For 9 crystals that contain silver, the transverse speed of sound and shear modulus were calculated with MACE-MPA-0+D3(BJ), using MACE, and the results are collected in the following table.

| crystal | structure | transverse speed of sound (km/s) | shear modulus (GPa) |
|---|---|---|---|
| ScAl2Ag3O6 | C2/m | 3.3 | 63 |
| LiTaNbAgO6 | R3 | 3.0 | 60 |
| AgH | wurtzite | 1.8 | 27 |
| Ba2CuAgO3 | Cm | 1.7 | 16 |
| InAgTeS | P1 | 1.4 | 10 |
| Ag2HgSiTe4 | I-42m | 1.3 | 10 |
| NbAg3Se4 | P-43m | 1.4 | 10 |
| AlAgTe2 | P3m1 | 1.2 | 8 |
| AgI | wurtzite | 0.9 | 4 |

A tendency can be seen in the table: where the transverse speed of sound is higher, the shear modulus is usually higher too. If the crystals that contain oxygen are taken separately, 3 in number, their mean shear modulus is found to be 46 GPa, compared with 12 GPa for the remainder.